I ran r2SCAN calculations in GPAW 26.7.0 for 9 films with (110) faces. The table gives their surface energy, work function and density of states near the Fermi level.

```
crystal        crystal structure    film  surface energy (J/m²)  work function (eV)  DOS within 0.2 eV of the Fermi level (states/eV per atom)
Ag5Au4(110)               I4/mmm  18.3 Å                  0.943                 4.7                                                       0.24
MgGaNi2(110)             Heusler   6.2 Å                  1.336                 4.4                                                       0.55
Mo(110)                      bcc   8.9 Å                  3.051                 4.6                                                       0.88
MgIr2Si(110)             Heusler   4.2 Å                  1.497                 4.4                                                       0.67
ZrTiNbN3(110)               I4mm   8.8 Å                  1.375                 2.6                                                       0.38
HfRu(110)              CsCl type   9.1 Å                  2.518                 4.5                                                       0.57
Al2CuIr(110)                Cmme   4.3 Å                  1.741                 4.8                                                       0.55
Nb2VCN2(110)              I4/mmm   4.3 Å                  1.335                 3.2                                                       0.54
WMo2(110)                 I4/mmm   8.9 Å                  3.179                 4.7                                                       0.82
```

The density of states near the Fermi level ranges from 0.24 states/eV per atom for Ag5Au4(110) to 0.88 states/eV per atom for Mo(110). Crystals with a higher surface energy mostly have a higher density of states near the Fermi level as well. It is a tendency, not a strict rule. Compare ZrTiNbN3(110) with MgGaNi2(110). ZrTiNbN3(110) has the higher surface energy of the two, 1.375 J/m² against 1.336 J/m². Its density of states near the Fermi level is still lower, 0.38 states/eV per atom against 0.55 states/eV per atom.